Crystals with the antifluorite structure: band gaps

9 crystals with the antifluorite structure were calculated with HSEsol in VASP. The table gives their band gaps. The crystal structures had been relaxed with PBEsol before these calculations. The mean atomic mass is not a calculated result. It follows from the formula.

```
crystal  mean atomic mass (u)  band gap (eV)
Ag2S                    82.60           0.00
Cu2S                    53.05           0.33
Mg2Si                   25.56           0.52
K2Se                    52.39           3.03
Li2Te                   47.16           3.08
K2S                     36.75           3.34
Na2S                    26.01           3.43
Li2Se                   30.95           3.73
Li2S                    15.31           4.21
```

The band gap is largest for Li2S at 4.21 eV and smallest for Ag2S at 0.00 eV. A larger band gap tends to go with a lower mean atomic mass in this set. The trend breaks for K2S and Mg2Si. Although the band gap of K2S is larger, at 3.34 eV against 0.52 eV, its mean atomic mass of 36.75 u is higher than the 25.56 u of Mg2Si. Averaged over the 3 crystals that contain lithium, the band gap is 3.67 eV. The remaining entries average 1.77 eV.